Formation energy, lattice parameter a and density in crystals of space group P-3m1 that contain iodine

We use MACE to calculate, with MACE-MPA-0, the formation energy, lattice parameter a and density of 14 crystals of space group P-3m1 that contain iodine. The table collects the results. Unlike the other columns, the mean atomic mass is not a calculated result but follows from the formula.

```
crystal  mean atomic mass (u)  formation energy (eV/atom)  a (Å)  density (g/cm³)
Ag3I2Br                109.55                     −0.3574   4.30             6.54
Ag3IBr2                101.72                     −0.4033   4.23             6.39
Cu3IBr2                 79.56                     −0.1275   3.93             6.23
Na2AgI3                 89.09                     −1.0303   4.53             4.51
Rb2AgI3                109.92                     −1.1518   4.88             4.30
CsInI2                 125.38                     −1.1122   5.19             4.03
K2AgI3                  94.46                     −1.1531   4.79             3.98
CsLiI2                  98.41                     −1.4180   4.73             3.94
CsNaI2                 102.42                     −1.4977   4.95             3.68
Li6I3N                  43.63                     −0.9159   4.08             3.55
Na3I2Br                 67.11                     −1.4944   4.52             3.44
CsKI2                  106.45                     −1.6280   5.17             3.33
K3I2Br                  75.17                     −1.7081   4.97             2.88
K3IBr2                  67.33                     −1.7958   4.86             2.76
```

CsInI2 has the largest lattice parameter a in the table, 5.19 Å, and Cu3IBr2 has the smallest lattice parameter a, 3.93 Å. The formation energy and the lattice parameter a mostly move in opposite directions in this table. Compare CsInI2 and K3IBr2. The formation energy of CsInI2 is higher, −1.1122 eV/atom against −1.7958 eV/atom, but its lattice parameter a is larger: 5.19 Å against 4.86 Å.